Notes on crystals with the fcc structure: elastic constant C11, bulk modulus and Debye temperature

The table lists 10 crystals with the fcc structure with their elastic constant C11, bulk modulus and Debye temperature. All values were calculated with r2SCAN in VASP.

```
crystal  C11 (GPa)  bulk modulus (GPa)  elastic Debye temperature (K)
Mg            47.6                  40                         350.90
Pm            47.8                  35                         164.40
Y             50.1                  38                         204.63
Pb            52.7                  44                         109.19
Sc            61.8                  52                         278.21
Ag           126.4                 105                         222.33
Rh           452.7                 285                         502.02
Tc           455.9                 322                         484.21
Fe           457.1                 315                         684.65
Ir           634.3                 378                         442.17
```

At the top of the range lies Fe, with a Debye temperature of 684.65 K. At the bottom lies Pb, with 109.19 K. Crystals with a higher bulk modulus tend to have a higher Debye temperature as well. The rule is not strict. Not every pair follows this. Pb has a bulk modulus of 44 GPa, and Y one of 38 GPa. The Debye temperature of Pb is lower, however, at 109.19 K compared with 204.63 K.